Crystals of the Cu3Au type compared by lattice parameter a, elastic constant C44, elastic constant C12 and elastic constant C11

This table contains calculated values of lattice parameter a, elastic constant C44, elastic constant C12 and elastic constant C11 for 17 crystals of the Cu3Au type. All calculations were done in UPET 0.3.1 using PET-OMat-S.

```json
[
  {"crystal": "FeNi3", "a (Å)": 3.531, "C44 (GPa)": 133, "C12 (GPa)": 122.83, "C11 (GPa)": 238},
  {"crystal": "Ni3Pd", "a (Å)": 3.634, "C44 (GPa)": 108, "C12 (GPa)": 153.95, "C11 (GPa)": 255},
  {"crystal": "TaCo3", "a (Å)": 3.635, "C44 (GPa)": 166, "C12 (GPa)": 176.17, "C11 (GPa)": 324},
  {"crystal": "Fe3Pt", "a (Å)": 3.738, "C44 (GPa)": 69, "C12 (GPa)": 122.89, "C11 (GPa)": 154},
  {"crystal": "Cu3Ag", "a (Å)": 3.762, "C44 (GPa)": 58, "C12 (GPa)": 109.95, "C11 (GPa)": 151},
  {"crystal": "V3Zn", "a (Å)": 3.788, "C44 (GPa)": 75, "C12 (GPa)": 163.30, "C11 (GPa)": 142},
  {"crystal": "Fe3Sb", "a (Å)": 3.793, "C44 (GPa)": 66, "C12 (GPa)": 70.93, "C11 (GPa)": 144},
  {"crystal": "NiW3", "a (Å)": 3.904, "C44 (GPa)": 150, "C12 (GPa)": 272.98, "C11 (GPa)": 301},
  {"crystal": "TiPd3", "a (Å)": 3.923, "C44 (GPa)": 107, "C12 (GPa)": 126.48, "C11 (GPa)": 250},
  {"crystal": "AlMo3", "a (Å)": 3.956, "C44 (GPa)": 83, "C12 (GPa)": 192.81, "C11 (GPa)": 228},
  {"crystal": "ScPt3", "a (Å)": 4.004, "C44 (GPa)": 107, "C12 (GPa)": 158.64, "C11 (GPa)": 269},
  {"crystal": "CoAg3", "a (Å)": 4.033, "C44 (GPa)": 39, "C12 (GPa)": 85.67, "C11 (GPa)": 113},
  {"crystal": "Ta3Cu", "a (Å)": 4.070, "C44 (GPa)": 86, "C12 (GPa)": 178.53, "C11 (GPa)": 179},
  {"crystal": "Nb3Cu", "a (Å)": 4.072, "C44 (GPa)": 42, "C12 (GPa)": 182.36, "C11 (GPa)": 101},
  {"crystal": "Mg3Ni", "a (Å)": 4.129, "C44 (GPa)": 55, "C12 (GPa)": 55.90, "C11 (GPa)": 72},
  {"crystal": "YTl3", "a (Å)": 4.781, "C44 (GPa)": 19, "C12 (GPa)": 35.82, "C11 (GPa)": 62},
  {"crystal": "LaTl3", "a (Å)": 4.906, "C44 (GPa)": 24, "C12 (GPa)": 34.57, "C11 (GPa)": 61}
]
```

Of all crystals in the table, LaTl3 has the largest lattice parameter a, at 4.906 Å. FeNi3 has the smallest, at 3.531 Å. A higher elastic constant C44 usually goes together with a smaller lattice parameter a in this table. The trend is broken by ScPt3 and Cu3Ag. With 107 GPa, ScPt3 has a higher elastic constant C44 than Cu3Ag with 58 GPa, but the lattice parameter a of ScPt3 (4.004 Å) is larger than that of Cu3Ag (3.762 Å). The 3 crystals that contain iron have a mean lattice parameter a of 3.687 Å. For the others, the mean is 4.043 Å.